The table lists 9 point defects in crystals that contain ruthenium with their density of states near the Fermi level, distance to the site's neighbours and change in volume per atom. All values were calculated with HSE06 in the unnamed plane-wave code.

```
crystal      crystal structure                      defect  DOS within 0.4 eV of the Fermi level (states/eV per atom)  mean distance to neighbours (Å)  change in volume (%)
Ti4AlRu5                P4/mmm                       5% Hf                                                       0.18                             2.85                   0.7
Nb3Ru                   P4/mmm  Sc-doped, cell of 32 atoms                                                       0.47                             2.83                   0.4
Al6Ni3PtRu2             P4/mmm                    4.17% Ge                                                       0.24                             2.74                   0.2
NbRu3               Cu3Au type                    8.33% Co                                                       0.82                             2.68                  −1.4
Ru                         hcp  Li-doped, cell of 36 atoms                                                       0.63                             2.67                  −0.2
Al3Rh2Ru                P4/mmm  In-doped, cell of 24 atoms                                                       0.19                             2.65                   2.3
AlRu                 CsCl type  Pd-doped, cell of 32 atoms                                                       0.58                             2.58                   0.6
RuO2                  P4_2/mnm  Mo-doped, cell of 24 atoms                                                       0.26                             1.91                   1.4
BaRuO3                P6_3/mmc   N-doped, cell of 30 atoms                                                       0.27                             1.86                   1.0
```

In general, a larger change in volume per atom goes with a lower density of states near the Fermi level. Pd-doped AlRu and Al6Ni3PtRu2 with 4.17% Ge go against this. Pd-doped AlRu has a larger change in volume per atom (0.6 % against 0.2 %), yet its density of states near the Fermi level is higher (0.58 states/eV per atom against 0.24 states/eV per atom).

Likewise, Mo-doped RuO2 and Ti4AlRu5 with 5% Hf run against the tendency. For Mo-doped RuO2, the change in volume per atom is 1.4 % and the density of states near the Fermi level is 0.26 states/eV per atom. For Ti4AlRu5 with 5% Hf, the values are 0.7 % and 0.18 states/eV per atom. So Mo-doped RuO2 has the larger change in volume per atom but the higher density of states near the Fermi level. The change in volume per atom ranges from −1.4 % for NbRu3 with 8.33% Co to 2.3 % for In-doped Al3Rh2Ru.